The following table gives density of states near the Fermi level and Fermi velocity for each of 12 elemental crystals, as calculated at the PBEsol level in Elk.

\begin{tabular}{lrr}
\hline
crystal & DOS within 0.2 eV of the Fermi level (states/eV per atom) & mean Fermi velocity (×10⁵ m/s) \\
\hline
Au (P6\_3/mmc) & 0.3 & 12.9 \\
Cu (fcc) & 0.3 & 10.9 \\
Mg (I4/mmm) & 0.4 & 10.4 \\
Na (I4/mmm) & 0.5 & 10.6 \\
Sn (I4\_1/amd) & 0.5 & 12.8 \\
Pb (fcc) & 0.5 & 14.3 \\
Li (R-3m) & 0.5 & 7.7 \\
Co (fcc) & 1.1 & 3.8 \\
Ca (bcc) & 1.5 & 3.0 \\
Zr (bcc) & 1.6 & 4.3 \\
Ti (fcc) & 1.7 & 3.6 \\
Pd (P6\_3/mmc) & 2.2 & 2.4 \\
\hline
\end{tabular}

The Fermi velocity and the density of states near the Fermi level tend to move in opposite directions: a higher Fermi velocity usually comes with a lower density of states near the Fermi level. Against this trend, Pb has a higher Fermi velocity than Cu (14.3 ×10⁵ m/s versus 10.9 ×10⁵ m/s), and still the density of states near the Fermi level of Pb is higher: 0.5 states/eV per atom against 0.3 states/eV per atom. The same kind of deviation is seen between Sn and Mg. The Fermi velocity of Sn is higher than that of Mg (12.8 ×10⁵ m/s and 10.4 ×10⁵ m/s), and yet the density of states near the Fermi level of Sn is higher, at 0.5 states/eV per atom against 0.4 states/eV per atom.